**Results for films with (10-10) faces: work function and density of states near the Fermi level**

Below are the work function and density of states near the Fermi level of 12 films with (10-10) faces. All values were calculated at the PW91 level with SIESTA 5.4.2. The crystal structures had been relaxed with PBEsol before these calculations.

```
crystal         crystal structure    film  work function (eV)  DOS within 0.2 eV of the Fermi level (states/eV per atom)
NiPd(10-10)                  R-3m   5.4 Å               4.713                                                        1.6
Ru(10-10)                     hcp  11.6 Å               4.646                                                        1.2
NiCu(10-10)                  R-3m   4.3 Å               4.733                                                        1.1
VP(10-10)               NiAs type  10.7 Å               4.581                                                        0.9
TiGaNi(10-10)               P-62m  17.4 Å               3.897                                                        0.8
TiCrSb2(10-10)              P-3m1  10.5 Å               4.596                                                        0.6
TaCrC2(10-10)                R-3m   3.6 Å               4.032                                                        0.5
ZrTi2N3(10-10)              P-3m1   5.3 Å               3.606                                                        0.5
PdSe(10-10)             NiAs type  13.3 Å               5.204                                                        0.5
Ti2CN(10-10)                 R-3m   3.5 Å               3.038                                                        0.4
HfN(10-10)              NiAs type  10.8 Å               3.132                                                        0.4
ScCuSi(10-10)               P-62m  11.0 Å               2.843                                                        0.3
```

The work function and the density of states near the Fermi level broadly rise together. Crystals with a larger work function mostly also have a higher density of states near the Fermi level. An exception is PdSe(10-10): its work function (5.204 eV) is larger than that of VP(10-10) (4.581 eV), yet its density of states near the Fermi level (0.5 states/eV per atom) is lower than that of VP(10-10) (0.9 states/eV per atom). Ru(10-10) and TiCrSb2(10-10) have nearly the same work function (4.646 eV and 4.596 eV), but clearly different densities of states near the Fermi level (1.2 states/eV per atom and 0.6 states/eV per atom). The density of states near the Fermi level ranges from 0.3 states/eV per atom for ScCuSi(10-10) to 1.6 states/eV per atom for NiPd(10-10).